The table below gives the surface energy and mean nearest-neighbour distance for 15 films with (001) faces. All numbers come from PET-OMat-S calculations run in UPET.

```
crystal       crystal structure    film  surface energy (J/m²)  mean nearest-neighbour distance (Å)
Mo(001)                     bcc   7.8 Å                    3.2                                2.650
Co(001)                     fcc   5.3 Å                    2.6                                2.466
Fe(001)                   Fd-3m   6.1 Å                    2.6                                2.350
MgTa2O6(001)           P4_2/mnm  13.8 Å                    1.9                                1.938
TaSiGe(001)                  C2   6.7 Å                    1.7                                2.614
Cu(001)                     fcc  10.9 Å                    1.6                                2.537
HfSi2(001)                 Cmcm   7.3 Å                    1.5                                2.532
AlCu(001)                  Pmmn  10.3 Å                    1.3                                2.570
ZrHfO4(001)              P2_1/c  10.8 Å                    1.3                                2.018
NbC(001)              rock salt  13.4 Å                    1.1                                2.193
NiSi(001)                 P2_13   9.0 Å                    0.8                                2.324
Y(001)                      fcc  19.9 Å                    0.8                                3.533
BaCeO3(001)                Pnma   9.3 Å                    0.7                                2.290
SrLaI4(001)                C2/c   6.2 Å                    0.2                                3.240
NaBr(001)             rock salt  12.1 Å                    0.1                                2.982
```

The table spans values of the mean nearest-neighbour distance from 1.938 Å to 3.533 Å. The top value is found for Y(001). The bottom value is found for MgTa2O6(001). There is no obvious pattern linking the mean nearest-neighbour distance to the surface energy in these data. Mo(001) has a mean nearest-neighbour distance of 2.650 Å, and TaSiGe(001) has 2.614 Å. These are nearly the same. Their values of surface energy, 3.2 J/m² and 1.7 J/m², are clearly different.